**Fermi velocity and density of states near the Fermi level of crystals with the antifluorite structure from calculation**

Using GPAW 26.7.0 with r2SCAN, the Fermi velocity and density of states near the Fermi level were calculated for 7 crystals with the antifluorite structure, and the table below presents them side by side. Before these calculations, the crystal structures had been relaxed with a different method, namely PBEsol. While the other values are calculated, the mean atomic mass simply follows from the chemical formula of each crystal.

```
crystal  mean Fermi velocity (×10⁵ m/s)  mean atomic mass (u)  DOS within 0.2 eV of the Fermi level (states/eV per atom)
Al2Cu                             11.94                 39.17                                                        0.3
Al2Au                             11.36                 83.64                                                        0.3
Al2Pt                             10.44                 83.01                                                        0.4
Rh2P                               9.09                 78.93                                                        0.3
Ti2Co                              3.35                 51.56                                                        0.9
Hf2Ni                              2.64                138.56                                                        1.4
V2Ni                               2.50                 53.53                                                        1.7
```

The two ends of the table in Fermi velocity are Al2Cu, with 11.94 ×10⁵ m/s, and V2Ni, with 2.50 ×10⁵ m/s, the former having the highest Fermi velocity and the latter the lowest Fermi velocity. Crystals with a higher Fermi velocity tend to have a lower density of states near the Fermi level, although this is a tendency rather than a strict rule. Al2Pt and Rh2P run against this tendency. Al2Pt has the higher Fermi velocity (10.44 ×10⁵ m/s against 9.09 ×10⁵ m/s), while its density of states near the Fermi level of 0.4 states/eV per atom is higher than the 0.3 states/eV per atom of Rh2P.